The table below lists the volume per atom, Fermi velocity and lattice parameter c of 11 crystals of the WC type, calculated with PBEsol in Quantum ESPRESSO.

| crystal | volume per atom (Å³) | mean Fermi velocity (×10⁵ m/s) | c (Å) |
|---|---|---|---|
| PbBi | 30.1 | 11.50 | 5.957 |
| PbSb | 28.2 | 11.23 | 5.808 |
| InP | 21.0 | 8.67 | 3.406 |
| SiC | 8.9 | 10.85 | 2.553 |
| AlP | 16.4 | 11.52 | 3.033 |
| MgTi | 18.5 | 2.64 | 5.189 |
| AgAu | 16.8 | 12.46 | 4.730 |
| WSi | 14.6 | 4.87 | 3.507 |
| AlPt | 14.7 | 9.55 | 3.949 |
| YZr | 26.0 | 2.60 | 5.326 |
| ZnCo | 11.6 | 2.72 | 4.113 |

Volume per atom ranges from 8.9 Å³ for SiC up to 30.1 Å³ for PbBi. By and large, volume per atom increases along with lattice parameter c across these crystals. One exception: ZnCo has the larger lattice parameter c (4.113 Å against 3.406 Å for InP), yet its volume per atom (11.6 Å³) is smaller than that of InP (21.0 Å³).